Table of outward shift of the neighbours and defect formation energy for point defects in crystals that contain gallium

Below are calculated outward shift of the neighbours and defect formation energy for 16 point defects in crystals that contain gallium. Method: SevenNet-l3i5, program: SevenNet.

```
crystal     crystal structure                                               defect  mean outward shift of neighbours (Å)  defect formation energy (eV)
AlGaAsN                  P3m1                  Al-on-Ga antisite, cell of 36 atoms                                 −0.01                         −0.73
Ga2InBi3                 P3m1                         In vacancy, cell of 23 atoms                                 −0.40                          0.73
Ga7Pd3                  Im-3m           Ga vacancy (4-fold site), cell of 39 atoms                                  0.09                          0.82
AlGaSbP                   R3m                  Sb-on-Ga antisite, cell of 28 atoms                                  0.21                          1.09
AlGaIn2N4                  Pm                  Ga-on-Al antisite, cell of 32 atoms                                  0.07                          1.64
Al2GaSbAs2               P3m1                  Al-on-Sb antisite, cell of 24 atoms                                 −0.05                          1.64
Sc5GaN6                 P-3m1            N vacancy (site 3 of 3), cell of 47 atoms                                  0.11                          2.17
Ga2AsP                     Cm           As vacancy (site 2 of 2), cell of 31 atoms                                 −0.01                          2.59
GaInP2                    R3m  P vacancy (next to 3 Ga and 1 In), cell of 27 atoms                                  0.07                          2.59
TiGa3N4                 Pm-3m                         Ti vacancy, cell of 31 atoms                                  0.13                          2.64
AlGa3AsP3                 R3m                         As vacancy, cell of 31 atoms                                 −0.07                          2.83
AlGaO3                    R32                  Ga-on-Al antisite, cell of 40 atoms                                  0.06                          3.03
Ga3InO6                    R3            O vacancy (site 2 of 2), cell of 39 atoms                                 −0.07                          4.10
GaAlN2                     Cm            N vacancy (site 2 of 6), cell of 23 atoms                                 −0.17                          4.20
ScGa2InO6                  R3                  In-on-Sc antisite, cell of 40 atoms                                  0.05                          4.89
MgGaInO4                  R3m                         Mg vacancy, cell of 27 atoms                                  0.15                          8.41
```

Of all the crystals here, the In vacancy in Ga2InBi3 has the smallest outward shift of the neighbours, −0.40 Å, and the Sb-on-Ga antisite in AlGaSbP the largest, 0.21 Å. Sorting by defect formation energy tells little about outward shift of the neighbours. The two look unrelated in this set. For the defect energies, atoms are exchanged with the pure elements, and the defects carry no charge.